Calculated values of transverse speed of sound and maximum zone-centre phonon frequency without LO shift follow for 9 crystals of four elements. Method: PBE. Program: the unnamed code. Not all of these crystals need be possible to make. Some of them exist only on paper, and calculations like these cannot tell which.

| crystal | structure | transverse speed of sound (km/s) | max. phonon at Γ, no LO shift (cm⁻¹) |
|---|---|---|---|
| ScInSi2O7 | C2 | 4.0 | 1099.57 |
| Cs4TiGeCl12 | R-3m | 1.2 | 340.49 |
| RbTlSnF6 | P3m1 | 1.1 | 520.06 |
| Li2TaAsO6 | R3 | 4.3 | 832.81 |
| Sc2AlInO6 | R3 | 4.0 | 628.27 |
| ScNbInC | P6_3mc | 3.6 | 566.65 |
| CuSnPF | P4/mmm | 2.5 | 365.71 |
| ScAl2In3N6 | P31m | 3.5 | 663.60 |
| Al2InCuO4 | P-6m2 | 3.9 | 758.39 |

On the whole, the maximum zone-centre phonon frequency without LO shift is higher where the transverse speed of sound is higher. One exception: Sc2AlInO6 has a higher transverse speed of sound than Al2InCuO4, 4.0 km/s against 3.9 km/s, but a lower maximum zone-centre phonon frequency without LO shift, 628.27 cm⁻¹ against 758.39 cm⁻¹. The 4 crystals that contain oxygen have a mean transverse speed of sound of 4.0 km/s. The others average 2.4 km/s.